Each row of the table below is one of 11 hafnium-doped crystals. The columns give the distance to the site's neighbours and change in volume per atom, which we calculated with PBEsol in the unnamed code.

```
crystal    crystal structure                      defect  mean distance to neighbours (Å)  change in volume (%)
Ga2O3                   C2/m  Hf-doped, cell of 30 atoms                           2.0909                  4.43
TiAg                  P4/nmm  Hf-doped, cell of 32 atoms                           2.8917                  1.04
Ba2LaTaO6                R-3  Hf-doped, cell of 40 atoms                           2.0728                  0.61
TaP                   I4_1md  Hf-doped, cell of 36 atoms                           2.5519                  0.57
TaNbN2                    Cm  Hf-doped, cell of 32 atoms                           2.2428                  0.46
Sc5GaN6                P-3m1  Hf-doped, cell of 48 atoms                           2.2039                  0.00
LaNbO4                I4_1/a  Hf-doped, cell of 48 atoms                           1.9786                 -0.04
SrZrTeO6                P312  Hf-doped, cell of 54 atoms                           2.0860                 -0.10
Zr3CN                    R-3  Hf-doped, cell of 30 atoms                           2.2650                 -0.22
Zr3TaC4                Pm-3m  Hf-doped, cell of 32 atoms                           2.2876                 -0.24
LaLuF6                  P2/m  Hf-doped, cell of 32 atoms                           2.2004                 -3.27
```

The largest change in volume per atom in the table belonged to Hf-doped Ga2O3, with 4.43 %, and the smallest to Hf-doped LaLuF6, with -3.27 %. We looked for a trend between the change in volume per atom and the distance to the site's neighbours and did not find one in this table. Among the crystals, 3 contain lanthanum. Their mean change in volume per atom was -0.90 %, while the others had a mean change in volume per atom of 0.74 %.